The table lists lattice parameter b, density and formation energy for 6 crystals of space group Pbcn. All values are calculated with PBE in CP2K 2026.2.

<table>
<tr><th>crystal</th><th>b (Å)</th><th>density (g/cm³)</th><th>formation energy (eV/atom)</th></tr>
<tr><td>Nb2C</td><td>6.2523</td><td>7.789</td><td>−0.56</td></tr>
<tr><td>GeO2</td><td>5.4480</td><td>5.963</td><td>−1.46</td></tr>
<tr><td>W2C</td><td>6.0842</td><td>16.825</td><td>−0.09</td></tr>
<tr><td>In2O3</td><td>5.6201</td><td>7.084</td><td>−1.46</td></tr>
<tr><td>TiO2</td><td>5.5754</td><td>4.218</td><td>−3.02</td></tr>
<tr><td>Mo2C</td><td>6.0633</td><td>9.026</td><td>−0.17</td></tr>
</table>

Mostly, a crystal with a higher density also has a higher formation energy. Crystals that contain oxygen (3 of them) average 5.755 g/cm³ in density, against 11.213 g/cm³ for the others.